### Point defects in crystals that contain oxygen: maximum gap near the Fermi level and defect formation energy

The table below holds calculated values of maximum gap near the Fermi level and defect formation energy for 12 point defects in crystals that contain oxygen. All of them come from PBE runs in VASP 6.6.1.

| crystal | crystal structure | defect | max. gap near the Fermi level (eV) | defect formation energy (eV) |
|---|---|---|---|---|
| MgGaInO4 | R3m | Mg vacancy, cell of 27 atoms | 1.5 | 8.814 |
| Mg2Sn3O8 | P6_3mc | Mg vacancy (4-fold site), cell of 25 atoms | 1.8 | 8.331 |
| Zr3TiO8 | I-42m | O vacancy (4-fold site), cell of 23 atoms | 2.5 | 5.515 |
| ZrTi3O8 | P1 | O vacancy (site 8 of 8), cell of 23 atoms | 2.2 | 5.253 |
| Mg3ZnO4 | P-6m2 | Zn interstitial, cell of 33 atoms | 1.6 | 5.232 |
| PbTiO3 | P4mm | O vacancy (2-fold site), +0.5% biaxial strain in the (001) plane, cell of 29 atoms | 0.9 | 4.744 |
| LaYNb2O8 | C2 | La interstitial, cell of 25 atoms | 2.2 | 3.689 |
| LaGa2BiO6 | R3 | Bi-on-Ga antisite (site 1 of 2), cell of 30 atoms | 2.2 | 3.504 |
| MgZnO2 | R-3m | Zn-on-Mg antisite, −1.6% biaxial strain in the (0001) plane, cell of 28 atoms | 2.2 | 2.909 |
| Ge3SnO8 | Cmmm | H interstitial, cell of 25 atoms | 1.0 | 1.099 |
| Mg3Zn2CdO6 | Cm | Cd-on-Zn antisite (site 1 of 2), cell of 36 atoms | 1.3 | 0.986 |
| Ta2O5 | Cmmm | H interstitial, cell of 29 atoms | 2.3 | 0.533 |

The maximum gap near the Fermi level ranges from 0.9 eV for the O vacancy in PbTiO3 to 2.5 eV for the O vacancy in Zr3TiO8. The table reveals no clear link between the defect formation energy and the maximum gap near the Fermi level.